**Computed effective electron mass, density, volume per atom and formation energy for crystals of four elements**

The table below gives the effective electron mass, density, volume per atom and formation energy of 14 crystals of four elements, all calculated with r2SCAN in VASP 6.6.1.

```
crystal      structure  electron mass (mₑ)  density (g/cm³)  volume per atom (Å³)  formation energy (eV/atom)
BaSrTi2O6       P4/mmm                 0.6            5.587                  12.4                      -3.456
La2HfN2O2        P-6m2                 1.0            7.630                  16.1                      -2.487
Hg2Pb4SeS5        P3m1                 0.1            6.265                  32.5                      -0.371
ZnCd3Te3Se         R3m                 0.1            5.620                  31.9                      -0.591
GaIn3Tl4Se8      P-42m                 0.4            6.821                  28.4                      -0.672
TiSn3Se2S6          C2                 0.5            4.392                  23.8                      -0.671
BaLiCuO2          Imma                 0.5            4.926                  16.2                      -1.843
Mg5Hg3SeS7        P3m1                 0.2            4.382                  24.3                      -1.081
Ba2SrWO6           R-3                 0.8            6.697                  15.9                      -3.024
Cs2AgAuO2         C2/m                 0.9            5.488                  30.4                      -0.911
Zn3Be2Se4S         R3m                 0.2            4.679                  20.0                      -0.859
Al2GaB3As6        P3m1                 0.2            4.614                  18.2                      -0.093
Tl2AgBiCl6       Fm-3m                 0.4            5.144                  30.3                      -1.045
Ba2ZrPbO6         I4/m                 0.4            7.262                  15.3                      -2.828
```

Broadly, the higher the formation energy, the larger the volume per atom, though the rule is not strict. The trend breaks down for Al2GaB3As6 and Cs2AgAuO2. Although Al2GaB3As6 has the higher formation energy of the two (-0.093 eV/atom and -0.911 eV/atom), its volume per atom is smaller than that of Cs2AgAuO2 (18.2 Å³ and 30.4 Å³). The same happens with TiSn3Se2S6 and Tl2AgBiCl6. TiSn3Se2S6 has the higher formation energy, at -0.671 eV/atom compared with -1.045 eV/atom, and yet its volume per atom is smaller, at 23.8 Å³ compared with 30.3 Å³ for Tl2AgBiCl6.